The table lists the elastic constant C12, transverse speed of sound, maximum zone-centre phonon frequency without LO shift and volume per atom of 12 crystals of space group R-3m, all calculated with PET-OMAD-S in UPET.

| crystal | C12 (GPa) | transverse speed of sound (km/s) | max. phonon at Γ, no LO shift (cm⁻¹) | volume per atom (Å³) |
|---|---|---|---|---|
| K4CdBi2 | 6 | 1.20 | 195 | 45.667 |
| K4CdP2 | 10 | 1.87 | 345 | 35.017 |
| Ca2SbI | 19 | 1.95 | 199 | 33.325 |
| Ca2PI | 19 | 2.47 | 252 | 28.534 |
| Mg4AlSb | 23 | 3.02 | 313 | 24.852 |
| Sr2IN | 25 | 2.29 | 317 | 26.024 |
| LiMoS2 | 38 | 2.97 | 355 | 14.776 |
| ZrHf | 80 | 1.39 | 121 | 21.876 |
| LiAlO2 | 82 | 5.33 | 690 | 8.039 |
| YOF | 95 | 3.41 | 461 | 12.885 |
| GaB12C2 | 107 | 7.56 | 1060 | 7.792 |
| ScAl2GaN4 | 127 | 5.68 | 749 | 9.293 |

Where the elastic constant C12 was higher, the volume per atom was usually smaller. Sr2IN and Mg4AlSb went against this. With an elastic constant C12 of 25 GPa, Sr2IN exceeded Mg4AlSb, at 23 GPa, yet the volume per atom of Sr2IN was 26.024 Å³ and thus larger than the 24.852 Å³ of Mg4AlSb. Of the crystals in the table, 3 contain iodine. Their elastic constant C12 averaged 21 GPa, whereas the others averaged 63 GPa. The highest elastic constant C12 in the table, 127 GPa, was found for ScAl2GaN4. The lowest, 6 GPa, was found for K4CdBi2.